Here are volume per atom and formation energy for 20 crystals of space group R32. None of these are measured. They were calculated with SevenNet-l3i5 in SevenNet.

```
crystal    volume per atom (Å³)  formation energy (eV/atom)
Mg5Ge                      21.6                      -0.015
AlInS3                     20.2                      -0.752
Ni6BiSb5                   17.9                      -0.241
BaAl2B2O7                  15.3                      -2.851
SrLaSn2O6                  14.5                      -2.257
KLiBi2O6                   14.2                      -1.077
Sc2NbPbO6                  13.3                      -2.509
LaIn2BO6                   13.1                      -1.929
CdTiO3                     12.3                      -2.195
BaTi3O6                    12.1                      -2.769
MgSnO3                     11.7                      -2.063
BaZrAl2O6                  11.1                      -2.830
BaHfAl2O6                  11.1                      -2.848
SrAl2PbO6                  11.0                      -2.283
SrAl2SnO6                  10.7                      -2.430
SrHfAl2O6                  10.4                      -2.997
YScAl2O6                   10.1                      -3.212
LaAl2BO6                   10.0                      -2.593
CaHfAl2O6                  10.0                      -3.062
ScAl2GaO6                   9.9                      -2.795
```

Mg5Ge has the largest volume per atom, at 21.6 Å³. ScAl2GaO6 has the smallest, at 9.9 Å³. There is a tendency here. A higher formation energy mostly means a larger volume per atom. SrAl2PbO6 and BaAl2B2O7 are one exception. The formation energy of SrAl2PbO6 is higher (-2.283 eV/atom against -2.851 eV/atom). But its volume per atom is smaller (11.0 Å³ against 15.3 Å³). Now a series with one element going down a group: CaHfAl2O6 10.0 Å³, SrHfAl2O6 10.4 Å³, BaHfAl2O6 11.1 Å³. The volume per atom rises at each step. For the 17 crystals that contain oxygen, the mean volume per atom comes to 11.8 Å³. For all other crystals, it comes to 19.9 Å³.